Indium-doped crystals, calculated substitution energy, change in volume per atom, maximum gap near the Fermi level and distance to the site's neighbours

The table lists substitution energy, change in volume per atom, maximum gap near the Fermi level and distance to the site's neighbours for 16 indium-doped crystals, calculated with PBEsol in Quantum ESPRESSO 7.5.

| crystal | crystal structure | defect | substitution energy (eV) | change in volume (%) | max. gap near the Fermi level (eV) | mean distance to neighbours (Å) |
|---|---|---|---|---|---|---|
| Y2AlGaO6 | R3 | In-doped, cell of 40 atoms | 4.697 | -0.6 | 3.676 | 2.225 |
| Ba2HfPbO6 | P4/mmm | In-doped, cell of 40 atoms | -0.430 | -0.3 | 1.662 | 2.136 |
| CdPbSeS | R3m | In-doped, cell of 28 atoms | 0.272 | 0.4 | 0.236 | 2.807 |
| CdTe | I-4m2 | In-doped, +0.75% biaxial strain in the (001) plane, cell of 32 atoms | 0.757 | 1.0 | 0.446 | 2.913 |
| CdS | wurtzite | In-doped, cell of 36 atoms | 0.761 | 1.0 | 0.944 | 2.538 |
| ScAl2GaO6 | R3 | In-doped, cell of 40 atoms | 0.964 | 1.4 | 4.290 | 2.150 |
| Y2Si2O7 | P2_1/m | In-doped, cell of 44 atoms | 7.675 | 1.9 | 4.053 | 2.017 |
| SiGeSn2O8 | Cmmm | In-doped, cell of 48 atoms | 1.771 | 2.1 | 1.419 | 2.122 |
| SiC | zinc blende | In-doped, cell of 32 atoms | 4.242 | 3.0 | 1.266 | 2.134 |
| Hf2GeO6 | C222 | In-doped, cell of 36 atoms | 3.724 | 3.1 | 4.147 | 2.013 |
| Si3Ge3N8 | Pm | In-doped, cell of 28 atoms | 3.308 | 3.4 | 2.943 | 2.019 |
| Zn2Al3GaO8 | R-3m | In-doped, cell of 28 atoms | 2.230 | 3.8 | 2.800 | 2.077 |
| Sc3Al2GaN6 | Cm | In-doped, cell of 24 atoms | 2.815 | 3.8 | 2.732 | 2.134 |
| HfSi2SnO8 | I-4m2 | In-doped, cell of 36 atoms | 7.619 | 3.9 | 2.436 | 1.958 |
| Zn2SiO4 | I-42d | In-doped, cell of 28 atoms | 6.852 | 4.8 | 2.147 | 2.028 |
| GeSnO4 | Cmmm | In-doped, cell of 24 atoms | 2.187 | 4.8 | 1.015 | 2.130 |

By and large, the crystals with the larger change in volume per atom are those with the smaller distance to the site's neighbours. In-doped Sc3Al2GaN6 and In-doped Y2Si2O7 break the pattern. The change in volume per atom of In-doped Sc3Al2GaN6 is larger (3.8 % against 1.9 %), but its distance to the site's neighbours is larger (2.134 Å against 2.017 Å). The 3 crystals that contain cadmium have a mean change in volume per atom of 0.8 %. The others average 2.7 %.

The defects are neutral. Their energies are for atoms exchanged with the pure elements.